Crystals that contain zinc: mean nearest-neighbour distance and formation energy

The following table gives calculated values for the mean nearest-neighbour distance and formation energy of 19 crystals that contain zinc. All values come from PBEsol calculations performed in VASP.

<table>
<tr><th>crystal</th><th>structure</th><th>mean nearest-neighbour distance (Å)</th><th>formation energy (eV/atom)</th></tr>
<tr><td>Ca2ZnTe3</td><td>P6_322</td><td>3.0556</td><td>-1.036</td></tr>
<tr><td>TbZn2In</td><td>Heusler</td><td>2.9255</td><td>-0.341</td></tr>
<tr><td>Sc2ZnAl</td><td>P4/mmm</td><td>2.8660</td><td>-0.437</td></tr>
<tr><td>Ti3TaZn2Si2</td><td>Fmm2</td><td>2.7125</td><td>-0.391</td></tr>
<tr><td>Zn3Sb2</td><td>Pn-3m</td><td>2.7047</td><td>0.174</td></tr>
<tr><td>Zn4GeBr4</td><td>P-43m</td><td>2.6277</td><td>-0.248</td></tr>
<tr><td>Mg2Zn3BeTe6</td><td>P3m1</td><td>2.6061</td><td>-0.490</td></tr>
<tr><td>Zn2Hg4Te3Se3</td><td>Pm</td><td>2.6053</td><td>-0.261</td></tr>
<tr><td>La2Zn3Ni4Ge3</td><td>P6/mmm</td><td>2.5930</td><td>-0.453</td></tr>
<tr><td>NaScZn4As4</td><td>P2/m</td><td>2.5410</td><td>-0.455</td></tr>
<tr><td>ZnCu6</td><td>R-3m</td><td>2.5211</td><td>-0.013</td></tr>
<tr><td>Zn2Cd2TeS3</td><td>Pm</td><td>2.4042</td><td>-0.593</td></tr>
<tr><td>Zn3SeS2</td><td>P31m</td><td>2.3371</td><td>-0.755</td></tr>
<tr><td>ZrZnCu2S4</td><td>I-42m</td><td>2.3045</td><td>-0.803</td></tr>
<tr><td>ZnBeHgS3</td><td>P3m1</td><td>2.2356</td><td>-0.596</td></tr>
<tr><td>Mg2Zn3O5</td><td>R3m</td><td>1.9725</td><td>-1.965</td></tr>
<tr><td>MgZn2O3</td><td>P31m</td><td>1.9719</td><td>-1.901</td></tr>
<tr><td>HfZnO3</td><td>R-3c</td><td>1.9499</td><td>-2.720</td></tr>
<tr><td>VZnAsO6</td><td>Cm</td><td>1.7376</td><td>-1.712</td></tr>
</table>

A higher formation energy is usually accompanied by a larger mean nearest-neighbour distance in this table. Not every crystal fits. ZnCu6 has a higher formation energy than Ca2ZnTe3 (-0.013 eV/atom against -1.036 eV/atom), but a smaller mean nearest-neighbour distance (2.5211 Å against 3.0556 Å). Of all the entries, Ca2ZnTe3 shows the largest mean nearest-neighbour distance (3.0556 Å) and VZnAsO6 the smallest (1.7376 Å).